Calculated band gaps of crystals of space group R3m that contain phosphorus

We calculated the band gaps of 9 crystals of space group R3m that contain phosphorus with HSE06, using VASP, and collected the results in this table. The structures used here come from an earlier relaxation with PBEsol. Unlike the other columns, the mean atomic mass is simply worked out from each formula.

```json
[
  {"crystal": "GaInSbP", "mean atomic mass (u)": 84, "band gap (eV)": 0.755},
  {"crystal": "Ga3In2As4P", "mean atomic mass (u)": 77, "band gap (eV)": 0.826},
  {"crystal": "CdGeP2", "mean atomic mass (u)": 62, "band gap (eV)": 0.000},
  {"crystal": "AlGa4As3P2", "mean atomic mass (u)": 59, "band gap (eV)": 1.830},
  {"crystal": "Al4GaSb2P3", "mean atomic mass (u)": 51, "band gap (eV)": 0.543},
  {"crystal": "Al8Sb3AsP4", "mean atomic mass (u)": 49, "band gap (eV)": 1.228},
  {"crystal": "B2SbP", "mean atomic mass (u)": 44, "band gap (eV)": 0.952},
  {"crystal": "B5As2P3", "mean atomic mass (u)": 30, "band gap (eV)": 1.753},
  {"crystal": "Sc3PO7", "mean atomic mass (u)": 25, "band gap (eV)": 6.671}
]
```

The mean atomic mass and the band gap mostly move in opposite directions, so a higher mean atomic mass usually means a smaller band gap. AlGa4As3P2 and B2SbP go against the trend. With 59 u against 44 u, AlGa4As3P2 has the higher mean atomic mass, yet its band gap of 1.830 eV is larger than the 0.952 eV of B2SbP.